I used LAMMPS with rigid-ion Morse to calculate the volume per atom and shear modulus of 11 crystals that contain germanium. The table collects the results.

```
crystal	structure	volume per atom (Å³)	shear modulus (GPa)
Mg4SiGeO8	P3m1	11.1	49.34
GeSnO4	P-42_1m	10.6	139.29
SiGeO4	F-43m	18.9	41.05
MgGeSnO5	Amm2	11.8	76.22
ZnGe2O5	P-1	10.6	69.92
ZrSiGe2O8	Pmmm	10.1	129.13
Sr2SiGeO6	P4/mmm	10.8	98.27
SrGeO3	cubic perovskite	11.2	110.42
Ti2GeO6	C222	18.5	18.57
SiGeO4	P2_1/c	8.9	152.83
CaMgGe4O10	P1	11.3	72.95
```

In most pairs of crystals, the one with the larger volume per atom has the lower shear modulus. One deviation concerns SrGeO3 and ZnGe2O5: with 11.2 Å³ against 10.6 Å³, SrGeO3 has the larger volume per atom, yet its shear modulus, 110.42 GPa, is higher than the 69.92 GPa of ZnGe2O5. MgGeSnO5 and Mg4SiGeO8 also go against the tendency: MgGeSnO5 has the larger volume per atom (11.8 Å³ against 11.1 Å³), yet its shear modulus is higher than that of Mg4SiGeO8 (76.22 GPa against 49.34 GPa). A similar volume per atom does not mean a similar shear modulus here: Mg4SiGeO8 (11.1 Å³) and SrGeO3 (11.2 Å³) have a shear modulus of 49.34 GPa and 110.42 GPa. The shear modulus of SiGeO4 (P2_1/c), 152.83 GPa, is the highest in the table, and that of Ti2GeO6, 18.57 GPa, is the lowest.